**Computed density of states near the Fermi level, change in volume per atom and distance to the site's neighbours across point defects in crystals that contain tantalum**

Below are 9 point defects in crystals that contain tantalum with their density of states near the Fermi level, change in volume per atom and distance to the site's neighbours, as calculated in VASP 6.6.1 with r2SCAN.

```
crystal     crystal structure                      defect  DOS within 0.4 eV of the Fermi level (states/eV per atom)  change in volume (%)  mean distance to neighbours (Å)
Ta2NbN3                   P-6  Hf-doped, cell of 36 atoms                                                       0.09                   0.4                           2.0805
TaW2MoN4                 Amm2                     12.5% C                                                       0.39                   0.2                           2.1999
TaNbIn2N4               P-6m2                       25% C                                                       0.35                   2.3                           2.2510
TiTaMo2Si8               C222                    12.5% Ga                                                       0.34                   1.2                           2.6767
TaNbCo3Ru3              P-4m2                    8.33% Ir                                                       1.00                   0.1                           2.6835
TiTa2Si2               P4/mbm  Sb-doped, cell of 30 atoms                                                       0.40                   2.3                           2.7215
TaPd3                  I4/mmm  Nb-doped, cell of 36 atoms                                                       0.38                   0.0                           2.7890
TaW                      Cmmm                      25% Mo                                                       0.70                  −0.2                           2.7954
Ta3Al5                 P4/mmm                      20% Si                                                       0.46                  −1.5                           2.8186
```

The density of states near the Fermi level ranges from 0.09 states/eV per atom for Hf-doped Ta2NbN3 up to 1.00 states/eV per atom for TaNbCo3Ru3 with 8.33% Ir. On the whole, the density of states near the Fermi level and the distance to the site's neighbours go up together: a higher density of states near the Fermi level tends to come with a larger distance to the site's neighbours. TaW2MoN4 with 12.5% C and TiTaMo2Si8 with 12.5% Ga do not follow this. The density of states near the Fermi level of TaW2MoN4 with 12.5% C is higher (0.39 states/eV per atom versus 0.34 states/eV per atom), but its distance to the site's neighbours of 2.1999 Å is smaller than the 2.6767 Å of TiTaMo2Si8 with 12.5% Ga. The mean density of states near the Fermi level is 0.28 states/eV per atom for the 3 crystals that contain nitrogen and 0.55 states/eV per atom for all other crystals in the table.